Table: mean nearest-neighbour distance, density and formation energy for crystals of space group Amm2 that contain boron

For this entry we calculated the mean nearest-neighbour distance, density and formation energy of 13 crystals of space group Amm2 that contain boron, using r2SCAN as implemented in the unnamed plane-wave code.

```
crystal	mean nearest-neighbour distance (Å)	density (g/cm³)	formation energy (eV/atom)
ScNb2VB4	2.096	6.1	-0.70
Nb6B3C	2.197	8.0	-0.62
Hf3Nb3B4	2.253	10.5	-0.61
Th2FeReB8	2.018	10.0	-0.55
ThLaW2B8	2.060	10.0	-0.52
Al3B3PN5	1.616	2.7	-0.43
Lu2AlGaB8	1.961	7.4	-0.43
Al3B3AsN5	1.632	3.1	-0.40
Al3B3SbN5	1.649	3.1	-0.36
CoNi2B3	1.928	7.4	-0.26
La2BC3	1.778	5.0	-0.25
AlGaW2B2	2.164	11.7	-0.24
Rh3OsB8	1.915	8.8	-0.14
```

Where the mean nearest-neighbour distance is larger, the density is usually higher too. For ScNb2VB4 and Rh3OsB8 the rule breaks down. The mean nearest-neighbour distance is 2.096 Å for ScNb2VB4 and 1.915 Å for Rh3OsB8, while the density is 6.1 g/cm³ for ScNb2VB4 and 8.8 g/cm³ for Rh3OsB8, so the density of ScNb2VB4 is lower. Another case is Nb6B3C against Th2FeReB8. With 2.197 Å, Nb6B3C has a larger mean nearest-neighbour distance than Th2FeReB8 with 2.018 Å, and still the density of Nb6B3C, 8.0 g/cm³, is lower than that of Th2FeReB8, 10.0 g/cm³. The density ranges from 2.7 g/cm³ for Al3B3PN5 up to 11.7 g/cm³ for AlGaW2B2.